This table holds elastic constant C11, bulk modulus and density of 9 crystals that contain oxygen, each computed with CHGNet 0.3.0 using the chgnet package.

```
crystal            structure  C11 (GPa)  bulk modulus (GPa)  density (g/cm³)
Sr2NbSnO6             P4/mmm      277.2                 152            5.809
Sc2FeRuO6                 R3      182.9                 125            5.000
MoTeO6                P4/mmm      291.8                 169            4.670
ZnO                 wurtzite      167.9                 122            5.449
MgSnO3      cubic perovskite      311.0                 198            4.850
Sr3HfNb2O9            P4/mmm      275.2                 147            6.143
Bi2TeO2               I4/mmm      100.3                  71            9.147
ZrSO                   P2_13      118.8                 112            4.803
Ca3TiCoO6               R-3c      156.3                 103            3.962
```

The bulk modulus is highest for MgSnO3 and lowest for Bi2TeO2, at 198 GPa and 71 GPa. As a rule, though not without exceptions, a crystal with a higher bulk modulus also has a higher elastic constant C11. ZrSO and Ca3TiCoO6 run against this: ZrSO has the higher bulk modulus (112 GPa against 103 GPa), yet its elastic constant C11 is lower, 118.8 GPa against 156.3 GPa.